The values below are calculated, not measured. They give the band gap and effective hole mass of 10 crystals that contain sulfur, from PBEsol runs in FLEUR. Before these calculations, all structures had been relaxed with PBE. Measured band gaps are usually larger than those from PBEsol.

```
crystal	structure	band gap (eV)	hole mass (mₑ)
Pb2SeS	Pmm2	0.4	0.12
Pb2SeS	Fd-3m	0.3	0.13
PbS	rock salt	0.4	0.13
Pb3SeS2	I4/mmm	0.3	0.13
Zn3SeS2	P3m1	1.3	0.31
Zn4CdS5	I-4m2	1.6	0.34
Mn2SO	R-3m	0.4	0.38
Zn4PbS5	I-4m2	1.2	0.38
La2Se2S	P-6m2	1.2	0.43
Li2S	antifluorite	3.2	0.71
```

Li2S has the largest effective hole mass in the table, 0.71 mₑ. Pb2SeS (Pmm2) has the smallest, 0.12 mₑ. The table shows a trend. When the effective hole mass is larger, the band gap is mostly larger too. Zn3SeS2 and Mn2SO are a counterexample. With 0.38 mₑ against 0.31 mₑ, Mn2SO has the larger effective hole mass. But its band gap is smaller: 0.4 eV, against 1.3 eV for Zn3SeS2.